Volume per atom and density of states near the Fermi level for a set of crystals of space group P3m1

LDA calculations in CP2K give the volume per atom and density of states near the Fermi level of the 10 crystals of space group P3m1 listed here.

```
crystal    volume per atom (Å³)  DOS within 0.2 eV of the Fermi level (states/eV per atom)
Ga2InBiN2                  18.0                                                       0.20
SiGe3Sn2                   24.9                                                       0.03
Mg3SiSe                    21.3                                                       0.09
Ga2AsN                     16.3                                                       0.13
Si3Ge3C2                   14.8                                                       0.22
BSbP2                      17.1                                                       0.36
SiGe2Sn3                   26.8                                                       0.10
GeSn4C3                    17.7                                                       0.16
NiCu                       10.6                                                       1.11
GaInSbP                    26.3                                                       0.17
```

Crystals with a larger volume per atom mostly have a lower density of states near the Fermi level. Compare Ga2InBiN2 with Ga2AsN: volume per atom 18.0 Å³ against 16.3 Å³, density of states near the Fermi level 0.20 states/eV per atom against 0.13 states/eV per atom. The volume per atom of Ga2InBiN2 is larger, and still its density of states near the Fermi level is higher. The mean volume per atom is 23.1 Å³ among the 3 crystals that contain tin and 17.8 Å³ among the rest.